The table below collects the calculated band gap and volume per atom of 8 crystals of space group C2/m, obtained with PBEsol in VASP. The mean atomic mass in the table is not a result of the calculations but follows from the formula.

\begin{tabular}{lrrr}
\hline
crystal & band gap (eV) & volume per atom (Å³) & mean atomic mass (u) \\
\hline
BaHf2O5 & 3.5 & 14.66 & 72 \\
ZnGe2O3 & 1.9 & 13.63 & 43 \\
AlGa3Cu4O8 & 1.2 & 10.69 & 39 \\
SiGe2Sn3N8 & 1.1 & 11.27 & 46 \\
SnO2 & 1.0 & 14.16 & 50 \\
TiNbMo2 & 0.0 & 15.84 & 83 \\
Nb3Mo4 & 0.0 & 16.14 & 95 \\
ZnAuP3 & 0.0 & 17.93 & 71 \\
\hline
\end{tabular}

Broadly, the volume per atom and the band gap move in opposite directions, with some exceptions. For BaHf2O5, the volume per atom of 14.66 Å³ exceeds the 11.27 Å³ of SiGe2Sn3N8, yet its band gap is larger, 3.5 eV against 1.1 eV, contrary to the trend. On average, the band gap is 1.9 eV for the 4 crystals that contain oxygen, against 0.3 eV for the rest.